### Crystals that contain hafnium: minimum direct gaps

For 6 crystals that contain hafnium we calculated the minimum direct gaps with PBE in Elk 10.4.9, and the table collects those values. The structures weren't relaxed again. They had been relaxed with LDA before. The mean atomic mass column is just worked out from the formula of each crystal.

| crystal | mean atomic mass (u) | minimum direct gap (eV) |
|---|---|---|
| HfO2 (P4_2/nmc) | 70.16 | 4.82 |
| HfC (zinc blende) | 95.25 | 0.24 |
| HfO2 (I4_1/amd) | 70.16 | 4.78 |
| HfO2 (P4_2/mnm) | 70.16 | 4.12 |
| HfO2 (P2_1/c) | 70.16 | 4.22 |
| HfO2 (fluorite) | 70.16 | 3.90 |

The minimum direct gap spans from 0.24 eV for HfC up to 4.82 eV for HfO2 (P4_2/nmc). Now compare mean atomic mass with minimum direct gap: crystals with a higher mean atomic mass mostly have a smaller minimum direct gap.